Below are 7 crystals that contain tin. We calculated their minimum direct gaps with RS-DDH, using VASP 6.6.1. The crystal structures were relaxed beforehand with another method, HSE06. No calculation is needed for the mean atomic mass. The formula gives it.

```
crystal    structure  minimum direct gap (eV)  mean atomic mass (u)
Li8SiSnO8       Amm2                     6.74                 18.35
MgSnO3           R-3                     5.80                 38.20
ZnSnO3           R-3                     4.06                 46.42
SrSnO3          Imma                     4.08                 50.87
Li8SnPbO8       Amm2                     4.53                 28.30
SrSnO3          Pnma                     4.45                 50.87
Li8ZrSnO8       Amm2                     6.25                 21.86
```

The minimum direct gap is largest for Li8SiSnO8 (6.74 eV) and smallest for ZnSnO3 (4.06 eV). As a rule, a larger minimum direct gap comes with a lower mean atomic mass. There may be exceptions. Compare SrSnO3 (Pnma) (minimum direct gap 4.45 eV, mean atomic mass 50.87 u) with ZnSnO3 (minimum direct gap 4.06 eV, mean atomic mass 46.42 u). SrSnO3 (Pnma) has the larger minimum direct gap, yet the higher mean atomic mass. The mean minimum direct gap is 5.84 eV for the 3 crystals that contain lithium. It is 4.60 eV for the remaining crystals.